**Films that contain aluminium: ionisation energy, band gap and electron affinity**

We ran PBEsol calculations in GPAW on 8 films that contain aluminium, and the table shows the resulting ionisation energy, band gap and electron affinity. The geometries were taken from an earlier relaxation with PBE.

| crystal | crystal structure | film | ionisation energy (eV) | band gap (eV) | electron affinity (eV) |
|---|---|---|---|---|---|
| AlGaO3(0001) | R-3 | 4.5 Å | 5.89 | 2.686 | 3.20 |
| AlN(10-10) | wurtzite | 8.1 Å | 5.69 | 2.522 | 3.17 |
| AlGaIn2P4(11-20) | P3m1 | 8.1 Å | 5.50 | 1.763 | 3.74 |
| Al2GaInP4(010) | Cm | 7.9 Å | 5.51 | 1.400 | 4.11 |
| InAlN2(11-20) | – | 7 Å, Al at the surface | 5.53 | 1.059 | 4.47 |
| AlGa2SbP2(100) | I-4m2 | 4.1 Å | 4.78 | 0.933 | 3.84 |
| ScAlN2(11-20) | – | 9 Å, Al at the surface | 3.83 | 0.905 | 2.93 |
| AlAs(110) | – | 10 Å, As at the surface | 5.36 | 0.754 | 4.61 |

AlGaO3(0001) shows the highest ionisation energy in this set, 5.89 eV, and ScAlN2(11-20) the lowest, 3.83 eV. On the whole, the ionisation energy follows the band gap: where the band gap is larger, the ionisation energy tends to be higher too. AlGaIn2P4(11-20) and InAlN2(11-20) break the pattern: AlGaIn2P4(11-20) has the larger band gap of the two (1.763 eV versus 1.059 eV), and still its ionisation energy (5.50 eV) is lower than that of InAlN2(11-20) (5.53 eV).